Crystals that contain oxygen: minimum direct gaps

This entry collects minimum direct gaps of 12 crystals that contain oxygen. We calculated everything with G0W0@r2SCAN, using VASP. Before these calculations, all structures had been relaxed with HSE06. The mean atomic mass doesn't depend on the calculations at all. It follows from the formula.

| crystal | structure | mean atomic mass (u) | minimum direct gap (eV) |
|---|---|---|---|
| Sr3CdO4 | Pm-3m | 55 | 2.19 |
| Ca2HfO4 | I4/mmm | 46 | 5.77 |
| BaCu2O2 | I4_1/amd | 59 | 2.02 |
| CuScO2 | R-3m | 35 | 3.42 |
| HfGeN2O | Cc | 59 | 4.91 |
| ScGaB2O6 | R-3 | 23 | 7.66 |
| SrO2 | Cmcm | 40 | 5.65 |
| Ga2O3 | Pbcn | 37 | 4.76 |
| ScTiO3 | Pmn2_1 | 28 | 0.83 |
| CaTiO3 | I4/mcm | 27 | 3.99 |
| Na2InH4IO4 | P4/nmm | 30 | 5.73 |
| BaSrScNbO6 | R3 | 46 | 4.65 |

The minimum direct gap of ScGaB2O6 is largest in the table at 7.66 eV, while that of ScTiO3 is smallest at 0.83 eV. Minimum direct gap and mean atomic mass look unrelated in this set, at least as far as we can tell from the table. For Ca2HfO4 and Na2InH4IO4 the minimum direct gap is close, 5.77 eV against 5.73 eV. The mean atomic mass is not: 46 u against 30 u.